Minimum direct gap, surface energy and ionisation energy in films with (010) faces

Here are 6 films with (010) faces, each with its minimum direct gap, surface energy and ionisation energy as calculated by PBEsol. The calculations were run in Quantum ESPRESSO.

<table>
<tr><th>crystal</th><th>crystal structure</th><th>film</th><th>minimum direct gap (eV)</th><th>surface energy (J/m²)</th><th>ionisation energy (eV)</th></tr>
<tr><td>LaYSc2O6(010)</td><td>Cm</td><td>6.9 Å</td><td>2.81</td><td>1.2</td><td>4.5</td></tr>
<tr><td>Zn2SiO4(010)</td><td>Pbam</td><td>9.4 Å</td><td>2.06</td><td>1.0</td><td>5.7</td></tr>
<tr><td>La2S2O(010)</td><td>Pnma</td><td>6.1 Å</td><td>2.02</td><td>0.9</td><td>4.9</td></tr>
<tr><td>AlGaS3(010)</td><td>Cm</td><td>7.2 Å</td><td>1.39</td><td>0.4</td><td>5.5</td></tr>
<tr><td>BiF3(010)</td><td>Pnma</td><td>3.6 Å</td><td>4.27</td><td>0.3</td><td>8.3</td></tr>
<tr><td>ZnCl2(010)</td><td>Pna2_1</td><td>11.7 Å</td><td>3.59</td><td>0.3</td><td>7.5</td></tr>
</table>

There is a general tendency in the table for a higher ionisation energy to go along with a lower surface energy. The tendency does not hold everywhere. Compared with La2S2O(010), Zn2SiO4(010) has a higher ionisation energy (5.7 eV against 4.9 eV) but a higher surface energy (1.0 J/m² against 0.9 J/m²).